**Values of change in volume per atom and distance to the site's neighbours for point defects in crystals that contain silicon**

Below are 11 point defects in crystals that contain silicon. Their change in volume per atom and distance to the site's neighbours come from calculations with GFN1-xTB, run in tblite.

```
crystal   crystal structure                                                                defect  change in volume (%)  mean distance to neighbours (Å)
Si3Ge2                 C2/m                                                               16.7% B                  -9.1                            2.158
Si7Sn3                  R3m                                                              14.3% As                  -0.4                            2.485
SiGe3                    Cm                                            Ga-doped, cell of 32 atoms                   0.6                            2.523
Si2Ge                 P-3m1  Co-doped, −1.2% biaxial strain in the (0001) plane, cell of 54 atoms                  -0.4                            2.249
Si5GeSn2               Cmm2                                            As-doped, cell of 32 atoms                  -0.1                            2.554
SiGe2Sn               P-4m2                                                               12.5% B                  -2.7                            2.185
Si5Ge2                 Imma                                                                 25% C                  -7.5                            2.171
SiGe                  P-6m2                    2.78% Al, +0.8% biaxial strain in the (0001) plane                   0.2                            2.476
Si2GeSn               P-4m2                     12.5% Pb, +2.4% biaxial strain in the (001) plane                   0.9                            2.672
Si3Ge4Sn               Amm2                     6.25% Bi, −2.4% biaxial strain in the (010) plane                   1.8                            2.687
SiC                  Cmc2_1    N-doped, +2% biaxial strain in the (11-20) plane, cell of 32 atoms                  -0.2                            1.954
```

Compare the columns for change in volume per atom and distance to the site's neighbours. Where the change in volume per atom is larger, the distance to the site's neighbours is mostly larger too. Not every pair fits. Compare N-doped SiC (change in volume per atom -0.2 %, distance to the site's neighbours 1.954 Å) with SiGe2Sn with 12.5% B (change in volume per atom -2.7 %, distance to the site's neighbours 2.185 Å). The change in volume per atom is larger for N-doped SiC, and yet the distance to the site's neighbours is smaller. Si3Ge4Sn with 6.25% Bi has the largest change in volume per atom in the table, 1.8 %. At the other end, Si3Ge2 with 16.7% B has the smallest change in volume per atom, -9.1 %.